The following table covers 9 crystals that contain titanium. Their bulk modulus, Debye temperature and mean nearest-neighbour distance are not measured values but results of PET-OMat-S calculations that I carried out with UPET 0.3.1.

```
crystal    structure  bulk modulus (GPa)  elastic Debye temperature (K)  mean nearest-neighbour distance (Å)
TiVW            Imma                 170                         277.79                                2.711
Ti2CoNiO6         R3                 172                         589.99                                1.917
ZrTiC2        P4/nmm                 221                         759.50                                2.174
Ti8Si7Ge        Pmmm                 122                         463.02                                2.620
Ti2SiC        Pmn2_1                 160                         635.80                                2.182
Ti5CN4          Immm                 267                         877.68                                2.126
ZrHfTiN3        P3m1                 243                         593.49                                2.211
TiWSiC          Pmm2                 191                         417.25                                2.287
Ti4Si3Ge        P2/m                 122                         451.42                                2.618
```

The table shows a general trend of smaller mean nearest-neighbour distances in crystals with higher Debye temperatures. Compared with Ti2CoNiO6, ZrTiC2 has a higher Debye temperature, 759.50 K against 589.99 K. Its mean nearest-neighbour distance, however, is larger: 2.174 Å for ZrTiC2 and 1.917 Å for Ti2CoNiO6. Among these crystals, the mean nearest-neighbour distance reaches its maximum of 2.711 Å for TiVW and its minimum of 1.917 Å for Ti2CoNiO6.